# Crystals of space group Pmm2 compared by volume per atom and density

What this table holds is the volume per atom and density of 20 crystals of space group Pmm2. None of it is measured: every value comes from PBE calculations run in SIESTA 5.4.2.

```
crystal      volume per atom (Å³)  density (g/cm³)
La2Y2Bi3Sb                  33.80              7.4
Hg4Te3S                     32.80              7.7
Mg2Zn2Te3Se                 30.11              4.4
ZnPbSeS                     29.76              5.4
Sn2SeS                      27.19              5.3
KInSO                       24.97              3.4
Y2Zn4CoPb4                  22.36              9.0
In3Au2Pd2Sn                 20.63             10.8
Lu4PdGe8                    20.15              8.8
ZrTa3Ge4                    17.83             10.8
ZrTa3Si4                    16.55              9.4
Mg3Ga2Pt3                   16.54             10.0
BaSrZr2O6                   14.88              5.6
TiSnPb2O6                   14.13              8.0
NbCo2Ru                     13.01             10.0
NiIrSi2                     12.85              9.9
Ni2PtSi                     12.32             11.5
ZrTa3C4                     12.05             11.7
NbWCN                       10.82             11.6
VWN2                         9.58             11.4
```

Looking across the table, a higher density tends to come with a smaller volume per atom. Compare In3Au2Pd2Sn with TiSnPb2O6. The density is higher for In3Au2Pd2Sn (10.8 g/cm³ against 8.0 g/cm³), but the volume per atom of In3Au2Pd2Sn is larger (20.63 Å³ against 14.13 Å³). Although each atom in In3Au2Pd2Sn takes up more room than in TiSnPb2O6, the mean atomic mass of In3Au2Pd2Sn is 134 u against 68 u, and that heavier mass is what makes In3Au2Pd2Sn the denser crystal. Another exception shows up when you put La2Y2Bi3Sb next to KInSO. The density of La2Y2Bi3Sb is higher, 7.4 g/cm³ to 3.4 g/cm³, while its volume per atom is larger, 33.80 Å³ to 24.97 Å³. So La2Y2Bi3Sb has the larger volume per atom and still the higher density, because on average its atoms are heavier, at 151 u compared with 50 u for KInSO. The mean volume per atom is 28.68 Å³ for the 4 crystals that contain sulfur and 17.35 Å³ for all the rest. Of all the crystals here, the volume per atom is largest for La2Y2Bi3Sb (33.80 Å³) and smallest for VWN2 (9.58 Å³). Keep in mind that PBE usually overestimates volumes slightly, so the densities it gives are slightly too low.